The table below lists the effective electron mass and effective hole mass of 17 crystals of space group P3m1, which I calculated with r2SCAN in VASP 6.6.1. The structures were not relaxed in these runs, as that had already been done with PBEsol. The mean atomic mass was derived from the formula rather than from the runs.

| crystal | mean atomic mass (u) | electron mass (mₑ) | hole mass (mₑ) |
|---|---|---|---|
| GaIn2As2P | 80.0 | 0.04 | 0.09 |
| YAuTe2 | 135.3 | 0.06 | 0.12 |
| InAlSb2 | 96.3 | 0.08 | 0.14 |
| ZrSi3C4 | 27.9 | 0.28 | 0.26 |
| Zn2TeSe | 84.3 | 0.14 | 0.28 |
| Mg2Cd4Te3Se3 | 93.2 | 0.15 | 0.34 |
| Al3P2N | 26.2 | 0.21 | 0.39 |
| HfSi3C4 | 38.8 | 0.45 | 0.41 |
| LiInTe2 | 94.2 | 0.11 | 0.45 |
| MgCd3O4 | 53.2 | 0.14 | 0.47 |
| CdPbTeSe | 131.5 | 0.35 | 0.52 |
| TiSi3C4 | 22.5 | 0.52 | 0.64 |
| HfSiC2 | 57.6 | 0.64 | 0.87 |
| YScO3 | 36.4 | 0.96 | 0.92 |
| LiCrPBr | 42.5 | 0.92 | 1.16 |
| LaGdO3 | 68.8 | 0.89 | 1.29 |
| SiGe2PbO8 | 42.4 | 0.47 | 3.37 |

Crystals with a larger effective hole mass mostly had a larger effective electron mass as well. One exception was LiInTe2: its effective hole mass was larger than that of ZrSi3C4 (0.45 mₑ against 0.26 mₑ), yet its effective electron mass was smaller (0.11 mₑ against 0.28 mₑ). SiGe2PbO8 had the largest effective hole mass in the table (3.37 mₑ), and GaIn2As2P had the smallest effective hole mass (0.09 mₑ).